## Computed band gap and maximum atomic spin moment for crystals of 5 elements

For this numerical experiment the band gap and maximum atomic spin moment of 10 crystals of 5 elements were calculated with rVV10, using VASP, and the results are collected in the following table. The mean atomic mass listed for each crystal follows from its formula alone and does not come from the calculations.

```
crystal	structure	mean atomic mass (u)	band gap (eV)	max. spin moment of an atom (μB)
Mn2Ge2TeSe2S	Pm	71.6	0.0	4.328
BaCaInRuO6	F-43m	48.9	0.5	1.959
CuH12C4N20Cl2	P4nc	12.2	0.7	0.617
BaCaAlRuO6	F-43m	40.1	0.0	1.841
CuH12C4N20F2	P4nc	11.3	0.9	0.633
CuH12C4I2N20	P4nc	16.9	0.3	0.601
V2Sn2TeSeS6	P3m1	61.5	0.0	1.241
MnCrAl2Cl4O4	Fmm2	30.6	0.2	3.729
BaCaRuBO6	F-43m	38.5	0.0	1.443
BaCaGaRuO6	F-43m	44.4	0.2	1.900
```

Along the series BaCaAlRuO6 0.0 eV, BaCaGaRuO6 0.2 eV, BaCaInRuO6 0.5 eV, in which a single element is replaced by the next heavier member of its group, the band gap rises at every step. Crystals with a larger band gap tend to have a lower mean atomic mass, although the trend is not strict. An exception to the trend appears when BaCaInRuO6 is compared with BaCaRuBO6. The band gap of BaCaInRuO6, 0.5 eV, is larger than that of BaCaRuBO6, 0.0 eV, and still its mean atomic mass is higher, 48.9 u against 38.5 u. The mean band gap amounts to 0.6 eV among the 3 crystals that contain copper and to 0.1 eV among the remaining ones.